# Volume per atom, formation energy and density for a set of crystals that contain yttrium

For 10 crystals that contain yttrium, volume per atom, formation energy and density were computed at the r2SCAN level using VASP 6.6.1 and are summarized in the table.

```
crystal              volume per atom (Å³)  formation energy (eV/atom)  density (g/cm³)
YScO3 (I4/mcm)                     12.405                     −3.6955              4.9
Ba2YTaO6 (P4/mmm)                  15.254                     −3.3756              7.0
YGaO3 (P6_3/mmc)                   12.404                     −3.0229              5.5
La2Y2N3F3 (Pm)                     16.170                     −2.8161              5.7
LaYRh2As2 (Pmm2)                   20.990                     −1.2584              7.7
Y3InPN3 (P4/mmm)                   16.526                     −1.1864              5.7
Y2Sc2AlInAs6 (P2/m)                22.159                     −1.0933              5.4
YInN2 (P-3m1)                      13.662                     −0.9844              7.0
YCdAu2 (Heusler)                   20.806                     −0.7333             11.9
La2YCd3 (P-3m1)                    29.070                     −0.3776              6.7
```

Among the listed crystals, volume per atom is largest for La2YCd3 (29.070 Å³) and smallest for YGaO3 (12.404 Å³). The data show a general trend of formation energy rising with volume per atom.

LaYRh2As2 deviates from this trend: its volume per atom (20.990 Å³) exceeds that of YInN2 (13.662 Å³), yet its formation energy (−1.2584 eV/atom) is lower than that of YInN2 (−0.9844 eV/atom). A further deviation occurs for Y2Sc2AlInAs6 and YCdAu2. With volume per atom values of 22.159 Å³ and 20.806 Å³, Y2Sc2AlInAs6 has the larger volume per atom, yet its formation energy (−1.0933 eV/atom) is lower than that of YCdAu2 (−0.7333 eV/atom). The volume per atom averages 13.354 Å³ over the 3 entries that contain oxygen and 19.912 Å³ over all other entries.